For 13 crystals of space group P4/mmm that contain iodine, we report the density, volume per atom, maximum zone-centre phonon frequency without LO shift and minimum optical phonon frequency as obtained from calculations with PET-OMat-S, run in UPET 0.3.1.

```
crystal,density (g/cm³),volume per atom (Å³),"max. phonon at Γ, no LO shift (cm⁻¹)",min. optical phonon at Γ (cm⁻¹)
MgCuPI,4.9,20.8,275,-111.5
Rb2InAuI6,4.9,42.5,133,11.2
NaLaAsI,4.8,31.7,168,-28.1
RbTlSn2I6,4.4,48.8,111,-33.8
NaLaPI,4.4,30.4,191,-71.4
Ca2SnPI3,4.2,34.5,186,-189.3
CsRbSn2I6,4.1,49.7,110,-25.6
BaNa2IN,3.9,27.3,259,47.3
RbKSn2I6,3.8,49.3,111,-44.8
SrLi4Se2I2,3.4,28.7,384,24.1
Na2IBr,3.3,31.5,152,41.5
Na4SrSe2I2,3.0,36.4,245,-25.7
K4SrSe2I2,2.5,47.9,200,-60.1
```

The volume per atom ranges from 20.8 Å³ for MgCuPI up to 49.7 Å³ for CsRbSn2I6. As a rule, though not without exceptions, the crystals whose volume per atom is larger are those whose maximum zone-centre phonon frequency without LO shift is lower.

Set against Na2IBr, K4SrSe2I2 breaks the pattern: with 47.9 Å³ its volume per atom is larger than the 31.5 Å³ of Na2IBr, but with 200 cm⁻¹ its maximum zone-centre phonon frequency without LO shift is higher than the 152 cm⁻¹ of Na2IBr. Taken together, the 4 crystals in the table that contain rubidium reach a mean volume per atom of 47.6 Å³, while the others average 32.1 Å³.

Wherever a phonon table contains a negative frequency, that value denotes an imaginary mode, and the structure in question is therefore not stable as given.